For this exercise, the elastic constant C11, lattice parameter a, Young's modulus and transverse speed of sound of 15 crystals with the cubic perovskite structure were calculated with CHGNet 0.3.0, using the chgnet package, and collected in the table below.

| crystal | C11 (GPa) | a (Å) | Young's modulus (GPa) | transverse speed of sound (km/s) |
|---|---|---|---|---|
| CsGeCl3 | 58.55 | 5.35 | 28 | 1.766 |
| BaMoO3 | 132.23 | 4.16 | 60 | 1.812 |
| BaIrO3 | 204.12 | 4.08 | 104 | 2.008 |
| BaSnO3 | 209.60 | 4.19 | 140 | 2.796 |
| BaTaO3 | 224.01 | 4.13 | 123 | 2.298 |
| SrRuO3 | 224.19 | 3.98 | 121 | 2.670 |
| SnPbO3 | 229.45 | 4.13 | 147 | 2.507 |
| BaNbO3 | 231.16 | 4.15 | 132 | 2.764 |
| PbZrO3 | 267.56 | 4.21 | 115 | 2.313 |
| SrSnO3 | 279.65 | 4.11 | 180 | 3.370 |
| SrNbO3 | 281.78 | 4.09 | 146 | 3.123 |
| SrZrO3 | 284.62 | 4.20 | 165 | 3.505 |
| MgSnO3 | 310.96 | 4.03 | 142 | 3.258 |
| CaSnO3 | 328.16 | 4.07 | 188 | 3.716 |
| MgTaO3 | 342.14 | 4.01 | 133 | 2.715 |

Of all entries, CaSnO3 had the highest transverse speed of sound (3.716 km/s) and CsGeCl3 the lowest transverse speed of sound (1.766 km/s). Crystals with a higher transverse speed of sound mostly had a higher Young's modulus as well, though the tendency was not strict. Comparing BaSnO3 with SnPbO3 gave a counterexample. The transverse speed of sound of BaSnO3, 2.796 km/s, was higher than that of SnPbO3, 2.507 km/s, whereas its Young's modulus, 140 GPa, was lower than the 147 GPa found for SnPbO3. With only one element exchanged for its heavier group partner at each step, the transverse speed of sound did not move consistently: MgSnO3 3.258 km/s, CaSnO3 3.716 km/s, SrSnO3 3.370 km/s, BaSnO3 2.796 km/s.